The table gives maximum shift of a host atom, defect formation energy and outward shift of the neighbours of 14 point defects in crystals that contain germanium. These are calculated values, obtained with PET-MAD-S 1.6 in UPET 0.3.1.

```
crystal	crystal structure	defect	max. shift of a host atom (Å)	defect formation energy (eV)	mean outward shift of neighbours (Å)
MoSiGe	I4mm	Ge-on-Si antisite, cell of 27 atoms	0.028	0.57	0.02
Si2Ge	P-3m1	Si-on-Ge antisite, +1% biaxial strain in the (0001) plane, cell of 24 atoms	0.042	0.02	-0.04
SiGe	Cm	Ge-on-Si antisite (site 2 of 6), cell of 36 atoms	0.044	0.00	0.04
Si3Ge3N8	Cc	Si-on-Ge antisite (site 1 of 3), cell of 28 atoms	0.092	-2.44	-0.08
SnGeSiC	P6_3mc	Si-on-Sn antisite, cell of 32 atoms	0.203	0.08	-0.20
PtIrSiGe	Pmc2_1	Pt vacancy, cell of 31 atoms	0.254	2.00	-0.05
Si6GeC5	Pmm2	C vacancy (site 1 of 3), cell of 47 atoms	0.322	3.78	-0.08
Si5Ge	Imm2	Si vacancy (next to 4 Si), cell of 29 atoms	0.346	4.03	-0.26
Ge7Sn	P3m1	Ge vacancy (site 5 of 7), cell of 31 atoms	0.403	2.59	-0.29
Si4Ge	Imm2	Si vacancy (site 2 of 5), cell of 29 atoms	0.492	3.90	-0.31
Si2Ge5Sn	P3m1	Sn vacancy, cell of 31 atoms	0.505	1.92	-0.45
Si6GeSnC6	R3m	C-on-Si antisite (site 2 of 6), cell of 42 atoms	0.695	3.47	-0.17
Si5Ge5Pb2	P3m1	Si vacancy (site 3 of 5), cell of 35 atoms	1.365	3.48	-0.42
Si4Ge3Sn	P3m1	Si vacancy (next to 4 Si), cell of 31 atoms	1.971	3.05	-0.56
```

The outward shift of the neighbours of the Ge-on-Si antisite in SiGe is the largest in the set (0.04 Å). The outward shift of the neighbours of the Si vacancy in Si4Ge3Sn is the smallest (-0.56 Å). Sorting by outward shift of the neighbours roughly reverses the order by maximum shift of a host atom. A larger outward shift of the neighbours mostly means a smaller maximum shift of a host atom. Compare the C-on-Si antisite in Si6GeSnC6 and the Ge vacancy in Ge7Sn. Outward shift of the neighbours: -0.17 Å and -0.29 Å. Maximum shift of a host atom: 0.695 Å and 0.403 Å. So the C-on-Si antisite in Si6GeSnC6 has the larger outward shift of the neighbours but the larger maximum shift of a host atom. The same kind of exception occurs for the C vacancy in Si6GeC5 and the Si-on-Sn antisite in SnGeSiC. The C vacancy in Si6GeC5 has the larger outward shift of the neighbours, -0.08 Å compared with -0.20 Å. Its maximum shift of a host atom, however, is larger, 0.322 Å compared with 0.203 Å. Mean outward shift of the neighbours: -0.33 Å for the 5 crystals that contain tin, -0.13 Å for the rest. All defects are neutral. Energies refer to exchange of atoms with the pure elements.